Films with (110) faces and their calculated minimum direct gap and electron affinity

For 7 films with (110) faces, the minimum direct gap and electron affinity were calculated with PBE, using GPAW, and are collected in the table that follows. Before these calculations, the structures were relaxed with a different method, r2SCAN.

```
crystal       crystal structure             film  minimum direct gap (eV)  electron affinity (eV)
ZnSiP2(110)               I-42d            5.7 Å                    0.330                     5.1
GaP(110)            zinc blende            5.8 Å                    0.808                     4.9
InAs(110)           zinc blende            6.4 Å                    0.967                     4.3
BN(110)             zinc blende            6.4 Å                    2.551                     4.2
CdSiBi2(110)              I-42d            4.6 Å                    0.446                     3.9
Si3Sn(110)                 C2/m  7.7 Å, H-capped                    2.388                     3.1
AlN(110)            zinc blende           15.5 Å                    2.899                     2.8
```

The minimum direct gap ranges from 0.330 eV for ZnSiP2(110) to 2.899 eV for AlN(110). A general tendency may be observed here: the larger the electron affinity, the smaller, as a rule, the minimum direct gap. Consider, as a counterexample, InAs(110) and CdSiBi2(110). The electron affinity is 4.3 eV for InAs(110) and 3.9 eV for CdSiBi2(110), whereas the minimum direct gap is 0.967 eV and 0.446 eV, so the minimum direct gap of InAs(110) is larger despite its larger electron affinity.